# Computed mean nearest-neighbour distance, minimum direct gap and density for a set of crystals of space group I-4m2

For 8 crystals of space group I-4m2, the mean nearest-neighbour distance, minimum direct gap and density are given in the following table. The values were obtained from calculations with AM05 in SIESTA 5.4.2. It should be kept in mind that the mean atomic mass follows from the formula and is not a result of the calculations.

| crystal | mean nearest-neighbour distance (Å) | minimum direct gap (eV) | mean atomic mass (u) | density (g/cm³) |
|---|---|---|---|---|
| TiGeO4 | 1.921 | 2.616 | 30.75 | 4.52 |
| Al2InN3 | 1.952 | 1.842 | 35.13 | 4.83 |
| ZrTiO4 | 1.982 | 2.533 | 33.85 | 4.38 |
| ScTaO4 | 1.988 | 2.939 | 48.32 | 6.12 |
| ZrHfO4 | 2.062 | 4.165 | 55.62 | 6.55 |
| Sc2InN3 | 2.108 | 1.966 | 41.13 | 4.62 |
| Si5Ge | 2.374 | 0.558 | 35.51 | 2.84 |
| Al2In3P5 | 2.473 | 1.302 | 55.33 | 3.87 |

Of all crystals in the table, Al2In3P5 has the largest mean nearest-neighbour distance, 2.473 Å, while TiGeO4 has the smallest mean nearest-neighbour distance, 1.921 Å. As a rule, crystals with a higher mean atomic mass are seen to have a larger mean nearest-neighbour distance as well, although there are exceptions. An exception to this tendency is formed by ScTaO4 and Si5Ge. The mean atomic mass of ScTaO4 is higher (48.32 u against 35.51 u), yet its mean nearest-neighbour distance (1.988 Å) is smaller than that of Si5Ge (2.374 Å). If Al2InN3 is compared with Si5Ge, almost equal values of mean atomic mass are found, 35.13 u and 35.51 u. The mean nearest-neighbour distance is clearly different, though: 1.952 Å and 2.374 Å.